**Computed density of states near the Fermi level and mean nearest-neighbour distance of films with (110) faces that contain zinc**

The calculations covered 14 films with (110) faces that contain zinc. They were done in GPAW 26.7.0 with PBEsol. The table records the density of states near the Fermi level and mean nearest-neighbour distance for each.

| crystal | crystal structure | film | DOS within 0.2 eV of the Fermi level (states/eV per atom) | mean nearest-neighbour distance (Å) |
|---|---|---|---|---|
| ZnAlPd(110) | – | 8 Å, Zn at the surface | 0.39 | 2.4893 |
| Ti3ZnFe2(110) | – | 12 Å, Zn at the surface | 0.77 | 2.5176 |
| MnZn(110) | CsCl type | 10.4 Å | 0.78 | 2.5412 |
| Li2ZnGe(110) | F-43m | 6.5 Å | 0.35 | 2.5699 |
| LiZn(110) | CsCl type | 10.7 Å | 0.38 | 2.6135 |
| MnZn2Au(110) | P4/mmm | 5.9 Å | 0.64 | 2.6320 |
| Ti2ZnAl(110) | – | 9 Å, Al at the surface | 0.97 | 2.6973 |
| Mn3Zn2Te5(110) | – | 10 Å, Zn at the surface | 0.49 | 2.7558 |
| Ti6Zn2HgSn3(110) | – | 7 Å, Zn at the surface | 0.98 | 2.7866 |
| Zr4Zn2PdPt(110) | – | 10 Å, Pt at the surface | 1.20 | 2.7893 |
| Zr2ZnPd(110) | – | 10 Å, Pd at the surface | 1.24 | 2.8058 |
| ZrHfZn(110) | – | 9 Å, Zn at the surface | 1.05 | 2.8092 |
| Zr4Zn2AuPd(110) | – | 10 Å, Au at the surface | 1.08 | 2.8283 |
| Sc2ZnAl(110) | Heusler | 4.7 Å | 1.26 | 2.8321 |

- A higher density of states near the Fermi level generally went with a larger mean nearest-neighbour distance. This was a tendency, not a strict rule.
- Compare Ti3ZnFe2(110) with LiZn(110). The density of states near the Fermi level of Ti3ZnFe2(110) was 0.77 states/eV per atom, that of LiZn(110) was 0.38 states/eV per atom. The mean nearest-neighbour distance came to 2.5176 Å and 2.6135 Å. So the mean nearest-neighbour distance of Ti3ZnFe2(110) was smaller, against the tendency.
- Of all the crystals, Sc2ZnAl(110) reached the largest mean nearest-neighbour distance: 2.8321 Å. ZnAlPd(110) had the smallest mean nearest-neighbour distance: 2.4893 Å.